Calculations with LDA in FLEUR MaX-R8.1 gave band gaps for 16 crystals that contain calcium, as tabulated below. Structural relaxation was done separately, with PBEsol, before these runs. The mean atomic mass needs no calculation. It is fixed by the formula. Measured band gaps are usually larger than those calculated with LDA.

<table>
<tr><th>crystal</th><th>band gap (eV)</th><th>mean atomic mass (u)</th></tr>
<tr><td>SrCa2Hg3 (P-3m1)</td><td>0.000</td><td>128.3</td></tr>
<tr><td>CaPb2SbP (P3m1)</td><td>0.000</td><td>121.4</td></tr>
<tr><td>SrCaAsI (Pmm2)</td><td>0.536</td><td>82.4</td></tr>
<tr><td>CaSn3Se2S2 (P4/mmm)</td><td>0.000</td><td>77.3</td></tr>
<tr><td>Ca3Te2Se (P-6m2)</td><td>1.445</td><td>75.7</td></tr>
<tr><td>Ca4Sb2Se (P-6m2)</td><td>1.068</td><td>69.0</td></tr>
<tr><td>Ca6As2PI3 (C2/m)</td><td>1.374</td><td>66.8</td></tr>
<tr><td>CaZn2As2 (P-3m1)</td><td>0.348</td><td>64.1</td></tr>
<tr><td>SrCa (R-3m)</td><td>0.000</td><td>63.8</td></tr>
<tr><td>Ca4Se3S (Pm-3m)</td><td>1.868</td><td>53.7</td></tr>
<tr><td>CaZn2P2 (P-3m1)</td><td>0.680</td><td>46.6</td></tr>
<tr><td>SrCaSn2O6 (P4/mmm)</td><td>1.468</td><td>46.1</td></tr>
<tr><td>CaCl2 (Pnnm)</td><td>5.079</td><td>37.0</td></tr>
<tr><td>CaF2 (fluorite)</td><td>7.041</td><td>26.0</td></tr>
<tr><td>CaMgF4 (P4/mmm)</td><td>6.063</td><td>23.4</td></tr>
<tr><td>CaMg3O4 (Pm-3m)</td><td>3.481</td><td>22.1</td></tr>
</table>

The table shows a tendency for mean atomic mass to be lower where band gap is larger. The tendency does not hold for Ca3Te2Se and SrCa. With band gap values of 1.445 eV and 0.000 eV, the mean atomic mass of Ca3Te2Se is higher: 75.7 u against 63.8 u.